# Computed minimum optical phonon frequency, mean nearest-neighbour distance and lattice parameter c of crystals of the WC type that contain phosphorus

Calculations with PBEsol in VASP give the minimum optical phonon frequency, mean nearest-neighbour distance and lattice parameter c of 6 crystals of the WC type that contain phosphorus. The table collects the results.

| crystal | min. optical phonon at Γ (cm⁻¹) | mean nearest-neighbour distance (Å) | c (Å) |
|---|---|---|---|
| GaP | 81.9 | 2.58 | 3.12 |
| InP | 141.3 | 2.77 | 3.41 |
| WP | 404.0 | 2.45 | 3.19 |
| NbP | 341.7 | 2.52 | 3.32 |
| MoP | 410.4 | 2.44 | 3.17 |
| TaP | 346.9 | 2.52 | 3.32 |

Among these crystals, the minimum optical phonon frequency of MoP is highest, namely 410.4 cm⁻¹. That of GaP is lowest, namely 81.9 cm⁻¹. An inverse trend is visible. Crystals with a larger mean nearest-neighbour distance mostly show a lower minimum optical phonon frequency. InP is an exception. Its mean nearest-neighbour distance is larger than that of GaP (2.77 Å against 2.58 Å). Yet its minimum optical phonon frequency, 141.3 cm⁻¹, is higher than that of GaP, 81.9 cm⁻¹.